### Table of mean nearest-neighbour distance and surface energy for films with (10-10) faces that contain silver

Calculations with EAM in LAMMPS gave the mean nearest-neighbour distance and surface energy of 8 films with (10-10) faces that contain silver, which are listed in the table.

| crystal | crystal structure | film | mean nearest-neighbour distance (Å) | surface energy (J/m²) |
|---|---|---|---|---|
| Ag(10-10) | hcp | 9.9 Å | 2.8580 | 0.7 |
| AlAg(10-10) | R-3m | 5.9 Å | 2.7729 | 1.1 |
| AgAu(10-10) | R-3m | 5.9 Å | 2.7542 | 1.1 |
| Ag2Au7(10-10) | P-31m | 8.6 Å | 2.7483 | 1.1 |
| Ag2Pd7(10-10) | P-31m | 8.3 Å | 2.6875 | 1.5 |
| CoAg(10-10) | R-3m | 3.9 Å | 2.5389 | 1.4 |
| NiCu2Ag(10-10) | P-3m1 | 6.9 Å | 2.5328 | 1.2 |
| Cu2Ag(10-10) | P-3m1 | 4.7 Å | 2.5274 | 1.2 |

Where the mean nearest-neighbour distance was larger, the surface energy was mostly lower. Not every pair followed it. Ag2Pd7(10-10) had a larger mean nearest-neighbour distance than Cu2Ag(10-10) (2.6875 Å against 2.5274 Å), but a surface energy of 1.5 J/m², which was higher than the 1.2 J/m² of Cu2Ag(10-10). Of all entries, Ag2Pd7(10-10) had the highest surface energy, at 1.5 J/m², and Ag(10-10) the lowest, at 0.7 J/m².